Table of maximum atomic spin moments, crystals of four elements

Set: 12 crystals of four elements. Quantities: maximum atomic spin moments. Source: PBE+U calculations in VASP. The input structures had been relaxed with PBEsol first. The mean atomic mass was not computed in these runs. It is set by the composition.

| crystal | structure | mean atomic mass (u) | max. spin moment of an atom (μB) |
|---|---|---|---|
| ZnCoPb2O4 | P4/mmm | 75.3 | 2.607 |
| CoCu2SnS4 | Fmm2 | 54.1 | 2.393 |
| NaTlNiF4 | I4mm | 51.7 | 1.879 |
| La2AlRuO6 | P4/mmm | 50.2 | 0.481 |
| CaLa2FeO6 | R-3 | 47.0 | 3.730 |
| TlCu2Se2O10 | C2/m | 43.3 | 0.368 |
| HfTi2NbO8 | Cmm2 | 41.3 | 0.599 |
| ZrTiNb2O8 | Pm | 37.7 | 0.722 |
| LiMnRhO4 | Imma | 32.7 | 3.264 |
| TiNbV2O8 | Pm | 30.9 | 1.472 |
| Ti2AlGaO6 | R3 | 28.8 | 0.936 |
| CaLiCrF6 | P-31c | 23.7 | 2.892 |

No clear trend links the mean atomic mass to the maximum atomic spin moment here. Among the 4 crystals that contain titanium, the mean maximum atomic spin moment is 0.932 μB. Among the others it is 2.202 μB. Of all entries, CaLa2FeO6 shows the largest maximum atomic spin moment, 3.730 μB. At the other end is TlCu2Se2O10, with 0.368 μB.

Whether each crystal can be made is not known from these calculations. Some are paper structures only.